Crystals of space group P2 and their computed effective electron mass and band gap

We calculated effective electron mass and band gap for 9 crystals of space group P2. The method was r2SCAN+rVV10, and the program was VASP 6.6.1. Structure relaxation was done separately, with r2SCAN. The mean atomic mass column is derived from the formula alone.

<table>
<tr><th>crystal</th><th>mean atomic mass (u)</th><th>electron mass (mₑ)</th><th>band gap (eV)</th></tr>
<tr><td>TiSiO4</td><td>23.32</td><td>1.760</td><td>3.98</td></tr>
<tr><td>TaVAl2O8</td><td>34.49</td><td>3.195</td><td>1.94</td></tr>
<tr><td>MgCdMo2O8</td><td>38.05</td><td>1.767</td><td>2.75</td></tr>
<tr><td>TaAl2SbO8</td><td>40.39</td><td>0.795</td><td>3.95</td></tr>
<tr><td>HfGe2SnO8</td><td>47.54</td><td>0.310</td><td>3.02</td></tr>
<tr><td>TaAl2BiO8</td><td>47.66</td><td>0.637</td><td>2.04</td></tr>
<tr><td>TaNbIn2O8</td><td>52.62</td><td>1.251</td><td>3.87</td></tr>
<tr><td>Hf2GeSnO8</td><td>56.36</td><td>0.473</td><td>3.69</td></tr>
<tr><td>ZnCd5SeS5</td><td>72.23</td><td>0.142</td><td>1.48</td></tr>
</table>

The effective electron mass ranges from 0.142 mₑ for ZnCd5SeS5 to 3.195 mₑ for TaVAl2O8. Where the effective electron mass is larger, the mean atomic mass is usually lower. The tendency does not hold for TaNbIn2O8 and HfGe2SnO8. TaNbIn2O8 has a larger effective electron mass (1.251 mₑ vs. 0.310 mₑ). Its mean atomic mass is nonetheless higher (52.62 u vs. 47.54 u).